Calculated formation energy and maximum atomic spin moment of crystals of three elements

This entry collects formation energy and maximum atomic spin moment for 10 crystals of three elements. The values come from PBEsol calculations carried out in GPAW.

```
crystal    structure  formation energy (eV/atom)  max. spin moment of an atom (μB)
Fe3Co3Pt2       Pmmm                      −0.076                               2.7
Fe3CoNi4          Pm                       0.004                               2.5
ZnCoO2          P3m1                      −0.994                               2.5
MnFeGe2         P2_1                      −0.189                               1.8
Co2Ni2Rh        Immm                       0.043                               1.7
Co2NiIr       P2_1/m                       0.040                               1.7
Fe3NiP2       Pmn2_1                      −0.576                               1.6
Fe2CuO4       spinel                      −1.113                               1.3
Fe2SbSe        P-6m2                      −0.028                               1.2
Fe2SiGe3        Fmm2                      −0.213                               1.2
```

The 5 crystals that contain cobalt have a mean maximum atomic spin moment of 2.2 μB. For the remainder the mean is 1.4 μB. Within this set, the formation energy and the maximum atomic spin moment vary largely independently of each other.